Using MACE with MACE-MPA-0, we calculated the Debye temperature, lattice parameter a, Young's modulus and density of 17 crystals with the rock-salt structure, and the results are collected in the table.

```
crystal	elastic Debye temperature (K)	a (Å)	Young's modulus (GPa)	density (g/cm³)
BaTe	182.2	7.083	47.1	4.953
SnTe	188.7	6.397	52.6	6.250
EuTe	193.4	6.526	60.5	6.681
AuS	197.5	5.272	69.2	10.383
InAs	232.7	5.720	70.6	6.734
GeTe	251.8	6.009	79.4	6.130
BaS	253.6	6.463	64.3	4.167
GdS	300.5	5.620	115.8	7.084
ThN	339.1	5.186	212.1	11.716
CeO	385.8	4.985	184.9	8.369
SrO	431.1	5.198	139.2	4.902
NaH	466.6	4.861	39.9	1.387
AlP	545.0	5.065	130.8	2.962
TiO	564.9	4.260	191.8	5.489
HfC	571.3	4.651	496.9	12.580
TiP	602.4	4.929	212.5	4.373
TiB	712.5	4.499	255.3	4.281
```

TiB has the highest Debye temperature in the table, at 712.5 K, and BaTe the lowest, at 182.2 K. In general, a larger lattice parameter a goes with a lower Debye temperature in this table. Consider BaS and AuS. Although the lattice parameter a of BaS is larger (6.463 Å against 5.272 Å), its Debye temperature is higher: 253.6 K against 197.5 K. For CeO and TiP, the lattice parameter a hardly differs (4.985 Å against 4.929 Å), while the Debye temperature does (385.8 K against 602.4 K). Splitting the table, the 3 crystals that contain titanium average 626.6 K in Debye temperature, while the others average 324.2 K.